## Table of crystals that contain zinc with their band gaps

For 8 crystals that contain zinc, the table gives band gaps. Everything in it was computed with revTPSS in VASP. The structures themselves come from an earlier relaxation with PBE, not with the method used here. Mean atomic mass is just worked out from the formula, so it isn't a computed result like the other columns.

| crystal | band gap (eV) | mean atomic mass (u) |
|---|---|---|
| ZnCd3Se2S2 (Pmm2) | 1.0 | 78 |
| ZnSnO2 (P3m1) | 0.5 | 54 |
| K2ZrZnSe4 (F-43m) | 1.7 | 69 |
| Mg14ZnGa (Amm2) | 0.0 | 30 |
| Mg14ZnIn (Amm2) | 0.0 | 33 |
| MgZn5As4 (P-42m) | 0.0 | 65 |
| Mg3ZnO4 (P4/mmm) | 2.5 | 25 |
| Mg14ZnAl (Amm2) | 0.0 | 27 |

The band gap and the mean atomic mass don't appear to be related in any obvious way here.